Here are the maximum gap near the Fermi level, distance to the site's neighbours and change in volume per atom I got for 8 point defects in crystals that contain aluminium. All values were calculated in CP2K with PBE+D3(BJ).

```
crystal,crystal structure,defect,max. gap near the Fermi level (eV),mean distance to neighbours (Å),change in volume (%)
Al2B3As5,C2,16.7% Ge,0.77,2.46,5.3
AlIn4As5,I-4m2,25% Mg,0.28,2.64,-1.3
AlCuTe2,I-42d,"Zn-doped, cell of 32 atoms",1.12,2.64,-0.2
AlGaInSb3,Imm2,6.67% Ge,0.20,2.56,-1.6
Al2SbAs,P-4m2,"Si-doped, cell of 32 atoms",0.58,2.55,-0.1
Al3In2As5,Imm2,10% Ge,0.32,2.55,0.3
Al3AsP2,C222,12.5% Se,1.26,2.52,0.6
AlInAs2,P-4m2,"25% Cd, +2.4% biaxial strain in the (001) plane",0.50,2.63,0.0
```

There was a general tendency for a larger distance to the site's neighbours to go with a smaller change in volume per atom. One exception was Zn-doped AlCuTe2: its distance to the site's neighbours was larger than that of AlGaInSb3 with 6.67% Ge (2.64 Å against 2.56 Å), yet its change in volume per atom was larger (−0.2 % against −1.6 %).